Calculations with PBE in VASP 6.6.1 yield the mean nearest-neighbour distance, density and band gap for 15 crystals that contain sodium. These values make up the table. The formula alone fixes the mean atomic mass listed in the table.

| crystal | structure | mean nearest-neighbour distance (Å) | density (g/cm³) | band gap (eV) | mean atomic mass (u) |
|---|---|---|---|---|---|
| NaLiBi2F12 | R-3m | 2.05 | 3.7 | 2.53 | 42 |
| Na4PbTeC | R3m | 2.68 | 3.1 | 0.92 | 63 |
| NaLi2TlTe3 | P4/mmm | 2.99 | 4.5 | 0.00 | 89 |
| Na3LiCl4 | Pm-3m | 2.79 | 2.1 | 5.18 | 27 |
| BaNaGa3P4 | P-43m | 2.59 | 3.4 | 0.00 | 55 |
| NaScBi2Sb2 | Pm | 3.15 | 7.2 | 0.00 | 122 |
| NaSbO3 | Pnma | 2.07 | 5.4 | 1.26 | 39 |
| NaIn | C2/m | 3.19 | 4.1 | 0.00 | 69 |
| Na2Te | P6_3/mmc | 3.18 | 3.4 | 0.96 | 58 |
| Cs4Na3LiSi2O8 | P1 | 2.07 | 4.0 | 3.30 | 44 |
| Na2ZnSi2O6 | Fdd2 | 1.78 | 3.0 | 3.87 | 24 |
| NaLiNi2O4 | C2/m | 1.99 | 4.6 | 0.00 | 26 |
| Rb2Na2PBr | P4mm | 3.11 | 2.7 | 0.23 | 55 |
| KNaTe | Pnma | 3.29 | 3.0 | 1.95 | 63 |
| Na3Li2Ag3Se4 | Cm | 2.68 | 4.1 | 0.39 | 60 |

Where the mean atomic mass is higher, the mean nearest-neighbour distance is usually larger too. Na4PbTeC and Rb2Na2PBr form an exception. The mean atomic mass of Na4PbTeC (63 u) is higher than that of Rb2Na2PBr (55 u). Even so, the mean nearest-neighbour distance of Na4PbTeC (2.68 Å) is smaller than that of Rb2Na2PBr (3.11 Å). Of all crystals in the table, KNaTe has the largest mean nearest-neighbour distance, at 3.29 Å. The smallest mean nearest-neighbour distance belongs to Na2ZnSi2O6, at 1.78 Å. With PBE, calculated band gaps usually fall below the measured values.